Here are calculated mean nearest-neighbour distance and density for 9 crystals of space group Cmcm. The calculations were done with vdW-DF-cx in SIESTA. The mean atomic mass column comes from the chemical formula alone.

| crystal | mean nearest-neighbour distance (Å) | mean atomic mass (u) | density (g/cm³) |
|---|---|---|---|
| Au2PbP2 | 2.4108 | 132.62 | 10.459 |
| ZrTiGe | 2.6697 | 70.57 | 6.464 |
| NbAuSe2O7 | 1.8758 | 50.89 | 6.140 |
| ZrSi2 | 2.5851 | 49.13 | 4.906 |
| NbAgSe2O7 | 1.8726 | 42.79 | 5.191 |
| NbCuSe2O7 | 1.8571 | 38.76 | 4.925 |
| Ti2NbN3 | 2.1126 | 38.44 | 6.468 |
| NaNbSe2O7 | 1.8670 | 35.08 | 4.232 |
| TiSi2 | 2.5045 | 34.68 | 4.047 |

Density ranges from 4.047 g/cm³ for TiSi2 up to 10.459 g/cm³ for Au2PbP2. I see a general tendency for a higher mean atomic mass to go with a higher density. ZrSi2 does not fit the trend. Compared with Ti2NbN3, its mean atomic mass is higher (49.13 u against 38.44 u), while its density is lower (4.906 g/cm³ against 6.468 g/cm³). I would have expected ZrSi2 to be denser than Ti2NbN3, given its heavier atoms. Its volume per atom is larger, though (16.63 Å³ against 9.87 Å³), and with density equal to mean atomic mass over volume per atom, that explains the result. NbCuSe2O7 4.925 g/cm³, NbAgSe2O7 5.191 g/cm³, NbAuSe2O7 6.140 g/cm³: replacing one element by heavier members of its group raises the density at every step.